### Calculated static permittivity, electronic permittivity and maximum zone-centre phonon frequency without LO shift of crystals that contain cadmium

This table collects calculated static permittivity, electronic permittivity and maximum zone-centre phonon frequency without LO shift for 8 crystals that contain cadmium, obtained with PBEsol as implemented in the unnamed code.

| crystal | structure | static relative permittivity | electronic relative permittivity | max. phonon at Γ, no LO shift (cm⁻¹) |
|---|---|---|---|---|
| CdTiO3 | R3c | 40.6 | 6.400 | 773 |
| Be4CdSe2S3 | R3m | 8.3 | 5.982 | 638 |
| Ca2CdO3 | P-3m1 | 16.4 | 4.422 | 490 |
| Mg2ZnCdS4 | P3m1 | 8.1 | 5.070 | 391 |
| LiAlCd2Se4 | I-42m | 9.2 | 6.173 | 352 |
| Zn5Cd2S7 | R3m | 9.3 | 6.185 | 343 |
| Mg2Zn2CdSe5 | Imm2 | 9.2 | 6.245 | 330 |
| Zn3CdS4 | P-43m | 9.3 | 6.188 | 319 |

No clear connection between maximum zone-centre phonon frequency without LO shift and electronic permittivity appears in these data. Among these crystals, the highest maximum zone-centre phonon frequency without LO shift belongs to CdTiO3, at 773 cm⁻¹, and the lowest to Zn3CdS4, at 319 cm⁻¹.